These are my optB88-vdW results from CP2K for 9 crystals that contain tungsten, listing the mean nearest-neighbour distance and formation energy of each.

```
crystal,mean nearest-neighbour distance (Å),formation energy (eV/atom)
WSnTe4 (P3m1),2.898,0.16
ScHfW2Mo2 (Imm2),2.831,-0.09
TaWMo (P3m1),2.767,-0.10
V3WTe7Se (Pm),2.691,-0.30
WSnSe4 (P3m1),2.664,-0.19
TiW3 (Ama2),2.603,0.05
WSnS4 (P3m1),2.517,-0.52
TiWSeS3 (P3m1),2.457,-1.11
VWS4 (Pmmn),2.378,-1.11
```

As a rough trend, the entries with a higher formation energy also have a larger mean nearest-neighbour distance. I'd point to TiW3 and TaWMo as one exception. The formation energy is 0.05 eV/atom for TiW3 and -0.10 eV/atom for TaWMo, while the mean nearest-neighbour distance is 2.603 Å for TiW3 and 2.767 Å for TaWMo, so the mean nearest-neighbour distance of TiW3 is smaller despite its higher formation energy. In the series WSnS4 -0.52 eV/atom, WSnSe4 -0.19 eV/atom, WSnTe4 0.16 eV/atom, where only one element changes down a group, the formation energy increases each time. The mean formation energy is -0.91 eV/atom among the 3 crystals that contain sulfur, against -0.08 eV/atom among those that don't.